**Crystals with the antifluorite structure: calculated effective electron mass, density, band gap and lattice parameter a**

Below we give the effective electron mass, density, band gap and lattice parameter a for 6 crystals with the antifluorite structure, as calculated with r2SCAN+D4 in VASP 6.6.1.

| crystal | electron mass (mₑ) | density (g/cm³) | band gap (eV) | a (Å) |
|---|---|---|---|---|
| Mg2C | 0.267 | 2.6 | 1.11 | 5.403 |
| Li2Se | 0.369 | 2.9 | 3.45 | 5.960 |
| K2Se | 0.339 | 2.3 | 2.56 | 7.660 |
| Rb2S | 0.358 | 2.9 | 2.38 | 7.749 |
| Rb2Se | 0.332 | 3.2 | 2.22 | 8.027 |
| Rb2Te | 0.316 | 3.2 | 2.31 | 8.528 |

A larger lattice parameter a mostly goes with a higher density in this set. Compared with Mg2C, K2Se has a larger lattice parameter a (7.660 Å against 5.403 Å), yet a lower density (2.3 g/cm³ against 2.6 g/cm³), contrary to the trend.